### Calculated lattice parameter a, Fermi velocity and density of states near the Fermi level of crystals with the rock-salt structure

Table 1 lists the lattice parameter a, Fermi velocity and density of states near the Fermi level of 13 crystals with the rock-salt structure. I calculated all values with SCAN in VASP 6.6.1.

| crystal | a (Å) | mean Fermi velocity (×10⁵ m/s) | DOS within 0.2 eV of the Fermi level (states/eV per atom) |
|---|---|---|---|
| LaO | 5.132 | 7.36 | 0.480 |
| ZrGe | 5.431 | 4.90 | 0.226 |
| HfN | 4.497 | 11.31 | 0.291 |
| NdS | 5.752 | 2.65 | 1.071 |
| LaTe | 6.481 | 6.82 | 0.662 |
| VN | 4.096 | 4.49 | 0.821 |
| TmN | 4.795 | 1.05 | 2.192 |
| YSe | 5.750 | 8.56 | 0.490 |
| InSe | 5.859 | 8.49 | 0.483 |
| LaSe | 6.095 | 7.15 | 0.580 |
| ScS | 5.212 | 7.53 | 0.513 |
| InTe | 6.217 | 10.04 | 0.458 |
| InS | 5.624 | 7.94 | 0.468 |

On the whole, the Fermi velocity falls as the density of states near the Fermi level rises: where the density of states near the Fermi level is higher, the Fermi velocity is mostly lower. An exception is YSe: its density of states near the Fermi level of 0.490 states/eV per atom is higher than that of ZrGe (0.226 states/eV per atom), but its Fermi velocity is higher, 8.56 ×10⁵ m/s compared with 4.90 ×10⁵ m/s. The density of states near the Fermi level ranges from 0.226 states/eV per atom for ZrGe to 2.192 states/eV per atom for TmN. In the series InS 0.468 states/eV per atom, InSe 0.483 states/eV per atom, InTe 0.458 states/eV per atom, where only one element changes down a group, the density of states near the Fermi level does not change in one direction throughout. The 3 crystals that contain nitrogen have a mean density of states near the Fermi level of 1.101 states/eV per atom, compared with 0.543 states/eV per atom for the remaining ones.